### Fermi velocities for a set of crystals of two elements

Listed are 11 crystals of two elements together with their Fermi velocities. The numbers come from calculations with LDA, run in GPAW. Be aware that the structures were not relaxed with the same method. The relaxation was done earlier with PBE. Keep in mind that the mean atomic mass is simply worked out from the formula and is not an output of the calculations.

| crystal | mean Fermi velocity (×10⁵ m/s) | mean atomic mass (u) |
|---|---|---|
| TlBi (zinc blende) | 6.82 | 206.7 |
| MoN (NiAs type) | 6.78 | 55.0 |
| TiC (rock salt) | 5.53 | 29.9 |
| NbRu3 (Cu3Au type) | 4.75 | 99.0 |
| CoPd (P-3m1) | 3.67 | 82.7 |
| AlCo (CsCl type) | 3.15 | 43.0 |
| Co3Ir (Cmmm) | 2.88 | 92.3 |
| TiPd (Pmma) | 2.80 | 77.1 |
| FeNi (CsCl type) | 2.26 | 57.3 |
| NiPd (P-3m1) | 1.93 | 82.6 |
| NbNi3 (Cu3Au type) | 1.49 | 67.2 |

The Fermi velocity spans a range from 1.49 ×10⁵ m/s for NbNi3 up to 6.82 ×10⁵ m/s for TlBi, which mark the lowest and highest values in the set. There is no clear trend linking the Fermi velocity to the mean atomic mass in this set. A mean Fermi velocity of 1.89 ×10⁵ m/s is found for the 3 crystals that contain nickel, against 4.55 ×10⁵ m/s for the remaining ones.